### Calculated density of states near the Fermi level and work function for films with (11-20) faces that contain nitrogen

For 9 films with (11-20) faces that contain nitrogen, the density of states near the Fermi level and work function were computed at the PBE level with CP2K. The table gives the results. All crystals entered the calculations in structures previously relaxed with LDA.

```
crystal         crystal structure   film  DOS within 0.2 eV of the Fermi level (states/eV per atom)  work function (eV)
Ti2CN(11-20)                 R-3m  7.5 Å                                                       0.36                 3.5
RuWN2(11-20)                 P3m1  7.1 Å                                                       0.56                 4.5
NbAlN2(11-20)                R-3m  5.7 Å                                                       0.44                 3.9
VMoN2(11-20)             P6_3/mmc  5.6 Å                                                       0.86                 3.9
MoN(11-20)               P6_3/mmc  5.6 Å                                                       0.56                 4.3
HfMoCN(11-20)                P3m1  7.4 Å                                                       0.53                 3.9
HfTaN2(11-20)               P-6m2  9.0 Å                                                       0.46                 4.1
NbW2CN2(11-20)              P-6m2  8.7 Å                                                       0.37                 4.6
TaNbN2(11-20)               P-6m2  7.3 Å                                                       0.49                 4.3
```

We find no clear link between the work function and the density of states near the Fermi level for this set of crystals. No crystal in the table exceeds the density of states near the Fermi level of VMoN2(11-20), and none falls below that of Ti2CN(11-20).